# Formation energy, lattice parameter a and net spin moment per atom of crystals of space group I-43m that contain manganese

We now look at 9 crystals of space group I-43m that contain manganese. Their formation energy, lattice parameter a and net spin moment per atom, as given below, come from PBE calculations carried out in VASP.

```
crystal        formation energy (eV/atom)   a (Å)  net moment per atom (μB)
YMn16Ga12                           0.035   9.482                     1.692
Mn16Al12Hg                          0.055   9.420                     1.607
Mg5Mn12Ga12                        −0.014   9.623                     1.277
Mg4Mn12Ga12Cd                      −0.002   9.637                     1.266
Na3Mn4Ge4                          −0.001   7.576                     0.982
Ca3Mn4Si4                          −0.342   7.356                     0.676
La6Mn6Si17                         −0.060  10.669                     0.616
Sc4TiMn24                          −0.039   8.913                     0.214
Mn24AlCo4                          −0.005   8.606                     0.000
```

There is a general tendency for the formation energy to be higher in crystals whose net spin moment per atom is larger. Not every pair follows this. Although Ca3Mn4Si4 has a larger net spin moment per atom than Mn24AlCo4 (0.676 μB against 0.000 μB), its formation energy is lower (−0.342 eV/atom against −0.005 eV/atom). The formation energy ranges from −0.342 eV/atom for Ca3Mn4Si4 up to 0.055 eV/atom for Mn16Al12Hg.